### Shear modulus, c-axis Drude plasma energy and density of states near the Fermi level of crystals of space group P4/mmm

The following table gives calculated values of shear modulus, c-axis Drude plasma energy and density of states near the Fermi level for 6 crystals of space group P4/mmm. All values were obtained with PBEsol in VASP 6.6.1.

```
crystal,shear modulus (GPa),c-axis Drude plasma energy (eV),DOS within 0.2 eV of the Fermi level (states/eV per atom)
Y2Sc2O,46.6,3.638,1.1
NbAl2Ir,75.7,3.738,0.6
Rh2WMo,167.6,6.654,0.5
TiNiSi4,98.4,4.330,0.4
Ti2CN,210.3,6.125,0.3
Al2Cu,55.5,8.875,0.3
```

A higher c-axis Drude plasma energy is, for the most part, accompanied by a lower density of states near the Fermi level. Rh2WMo departs from this trend. Its c-axis Drude plasma energy is higher than that of TiNiSi4 (6.654 eV against 4.330 eV), yet its density of states near the Fermi level is higher (0.5 states/eV per atom against 0.4 states/eV per atom).